The following table reports calculated band gaps for 11 crystals of space group R-3m, obtained with r2SCAN in GPAW 26.7.0. All calculations were performed on structures that had previously been relaxed with PBEsol. The column for the mean atomic mass contains values derived from the chemical formulae, not from the calculations.

| crystal | band gap (eV) | mean atomic mass (u) |
|---|---|---|
| GaB12C2 | 0.00 | 14.90 |
| Li7AgO4 | 2.68 | 18.37 |
| Na7AgO4 | 1.32 | 27.73 |
| TiCrC2 | 0.00 | 30.97 |
| RbLuF4 | 6.79 | 56.07 |
| In2PCl | 0.00 | 74.02 |
| CdSnSe2 | 0.00 | 97.27 |
| MgPbSe2 | 1.03 | 97.36 |
| CaPbSe2 | 1.78 | 101.31 |
| SrPbSe2 | 1.86 | 113.19 |
| Hg2SeS | 0.00 | 128.05 |

Each step down the group in the series MgPbSe2 1.03 eV, CaPbSe2 1.78 eV, SrPbSe2 1.86 eV is accompanied by an increase in the band gap. The band gap and the mean atomic mass vary largely independently of one another in the present data.